All values below are calculated results, not measurements: outward shift of the neighbours and maximum shift of a host atom of 8 point defects in crystals that contain barium, obtained with PBEsol using GPAW 26.7.0.

```
crystal    crystal structure                                                                  defect  mean outward shift of neighbours (Å)  max. shift of a host atom (Å)
BaSrSi4                I-4m2                                            Sr vacancy, cell of 29 atoms                                −0.016                           0.05
Ba3Al2Si2               Immm                                            Al vacancy, cell of 34 atoms                                 0.218                           0.25
BaCu4As2                R-3m                             Cu vacancy (13-fold site), cell of 27 atoms                                −0.048                           0.14
BaAl4                 I4/mmm                                            Ba vacancy, cell of 44 atoms                                −0.036                           0.06
BaHCl                 P4/nmm                                            Cl vacancy, cell of 23 atoms                                −0.006                           0.02
BaSe                  I4/mmm  Se vacancy, −0.75% biaxial strain in the (001) plane, cell of 31 atoms                                 0.062                           0.07
BaIr2B2               I4/mmm                                             B vacancy, cell of 24 atoms                                 0.018                           0.06
KBaNa4                 P-6m2                                      Na-on-K antisite, cell of 36 atoms                                −0.055                           0.10
```

Outward shift of the neighbours and maximum shift of a host atom show no clear relation in this table. The outward shift of the neighbours of the Al vacancy in Ba3Al2Si2 is the largest in the set (0.218 Å), and that of the Na-on-K antisite in KBaNa4 is the smallest (−0.055 Å).